The 8 crystals of space group Fm-3m that contain sulfur in the table are listed with their lattice parameters a. These were obtained from calculations with PET-OMAD-S in UPET 0.3.1. The mean atomic mass comes from the formula alone, not from the calculations.

| crystal | a (Å) | mean atomic mass (u) |
|---|---|---|
| Cs2TaNbS6 | 9.7209 | 73 |
| ScPb2BiS6 | 9.9839 | 86 |
| Cd3WS6 | 9.6913 | 71 |
| ScPb2SbS6 | 9.7787 | 77 |
| Cs2TaBiS6 | 10.2781 | 85 |
| La2TiFeS6 | 9.1171 | 57 |
| WPb3S6 | 10.0232 | 100 |
| ScPb2PS6 | 9.3461 | 68 |

Crystals with a larger lattice parameter a mostly have a higher mean atomic mass as well. Compare Cs2TaBiS6 with ScPb2BiS6: the lattice parameter a is 10.2781 Å and 9.9839 Å, so Cs2TaBiS6 has the larger lattice parameter a. The mean atomic mass of Cs2TaBiS6 (85 u) is nevertheless lower than that of ScPb2BiS6 (86 u). The largest lattice parameter a belongs to Cs2TaBiS6 (10.2781 Å), the smallest lattice parameter a to La2TiFeS6 (9.1171 Å).